**Table of maximum shift of a host atom and gap between filled and empty levels for point defects in crystals that contain zirconium**

Calculations with PBE+D3(BJ) in VASP gave the maximum shift of a host atom and gap between filled and empty levels of 8 point defects in crystals that contain zirconium. These values are collected in the table.

\begin{tabular}{lrrrr}
\hline
crystal & crystal structure & defect & max. shift of a host atom (Å) & gap between filled and empty levels (eV) \\
\hline
ZrHf2Se3S3 & P3m1 & Hf-on-Zr antisite, cell of 36 atoms & 0.026 & 0.45 \\
Zr2SeS3 & P3m1 & Se-on-S antisite (site 1 of 3), cell of 24 atoms & 0.037 & 0.35 \\
ZrSe2 & CdI2 type & Cu interstitial, cell of 28 atoms & 0.048 & 0.00 \\
ZrPCl & P3m1 & Cl vacancy, +0.8\% biaxial strain in the (0001) plane, cell of 26 atoms & 0.114 & 0.00 \\
ZrHf2Se2S4 & C2/m & Zr interstitial, cell of 28 atoms & 0.149 & 0.00 \\
ZrO2 & CdI2 type & Zr vacancy, cell of 26 atoms & 0.985 & 0.00 \\
ZrHfSe2S2 & P-3m1 & Hf vacancy, cell of 23 atoms & 0.803 & 0.00 \\
ZrZnI6 & R3 & H interstitial, cell of 33 atoms & 0.404 & 0.00 \\
\hline
\end{tabular}

The maximum shift of a host atom tends to fall as the gap between filled and empty levels rises. It is mostly smaller where the gap between filled and empty levels is larger.